Below are the maximum zone-centre phonon frequency without LO shift, formation energy and volume per atom of 9 crystals of space group P-43m, each obtained from a PET-OMAD-S calculation in UPET.

| crystal | max. phonon at Γ, no LO shift (cm⁻¹) | formation energy (eV/atom) | volume per atom (Å³) |
|---|---|---|---|
| Ge3C5 | 850.4 | 0.6489 | 10.1 |
| Sn3C5 | 742.4 | 1.0555 | 12.8 |
| In4PN3 | 489.7 | 0.0597 | 17.7 |
| Cd3Cu3P4 | 317.3 | 0.1262 | 18.2 |
| Cu3Hg3P4 | 267.0 | 0.2052 | 18.8 |
| Mg3Cu3As4 | 275.1 | -0.1254 | 19.6 |
| Ga3AlAs4 | 343.9 | -0.3378 | 22.8 |
| Al3InSb4 | 316.0 | -0.1009 | 30.3 |
| Na3VTe4 | 312.3 | -0.4491 | 52.7 |

Na3VTe4 has the largest volume per atom in the table (52.7 Å³), and Ge3C5 has the smallest volume per atom (10.1 Å³). In most cases, the volume per atom is smaller where the formation energy is higher. Cu3Hg3P4 has a higher formation energy than In4PN3 (0.2052 eV/atom against 0.0597 eV/atom). Its volume per atom is nevertheless larger: 18.8 Å³ against 17.7 Å³.